Table of lattice parameter a, degree of spin polarisation near the Fermi level and maximum atomic spin moment for crystals of space group Pm that contain platinum

Listed below are 9 crystals of space group Pm that contain platinum with their lattice parameter a, degree of spin polarisation near the Fermi level and maximum atomic spin moment, as calculated with PBE in VASP.

| crystal | a (Å) | degree of spin polarisation (%) | max. spin moment of an atom (μB) |
|---|---|---|---|
| Co2Ni2PtSi3 | 5.6377 | 17 | 0.82 |
| V2NiPt3Si2 | 4.9332 | 5 | 0.96 |
| VCoPt2Si4 | 5.4596 | 34 | 0.93 |
| Fe4CoNi4Pt | 4.4012 | 55 | 2.81 |
| V4CoNiPt2 | 4.6517 | 12 | 0.91 |
| MnFe4Ni3Pt2 | 6.3565 | 42 | 3.35 |
| MnFe4Co3Pt2 | 6.4887 | 35 | 3.37 |
| CoPtRu2Si4 | 5.5954 | 21 | 0.40 |
| MnFe4Pd3Pt2 | 6.6427 | 53 | 3.68 |

The highest degree of spin polarisation near the Fermi level was calculated for Fe4CoNi4Pt, at 55 %, and the lowest degree of spin polarisation near the Fermi level for V2NiPt3Si2, at 5 %. The crystals with the higher degree of spin polarisation near the Fermi level generally also had the larger maximum atomic spin moment.

Compared with V2NiPt3Si2, CoPtRu2Si4 had a higher degree of spin polarisation near the Fermi level, 21 % against 5 %, but a smaller maximum atomic spin moment, 0.40 μB against 0.96 μB, contrary to the tendency. A mean degree of spin polarisation near the Fermi level of 46 % was found for the 4 crystals that contain iron, compared with 18 % for the remainder.